Calculated transverse speed of sound and band gap are given for 9 crystals of four elements, using PBEsol as implemented in VASP.

\begin{tabular}{lrr}
\hline
crystal & transverse speed of sound (km/s) & band gap (eV) \\
\hline
NbAlNiRu (P4mm) & 2.8 & 0.000 \\
Al3CuAs2S2 (P-4m2) & 3.1 & 1.144 \\
InBPN (R3m) & 3.8 & 0.000 \\
Al2BAsP2 (I-4m2) & 4.1 & 0.560 \\
AlGa2B3N6 (Cm) & 5.5 & 2.879 \\
HfBN2Cl (I-4m2) & 2.2 & 2.874 \\
TiMo2CN2 (P-6m2) & 5.5 & 0.000 \\
Ca6SiSnO2 (Fm-3m) & 4.0 & 0.000 \\
TaNbGa2O8 (P2) & 3.5 & 3.219 \\
\hline
\end{tabular}

Within this table, band gap gives little indication of transverse speed of sound.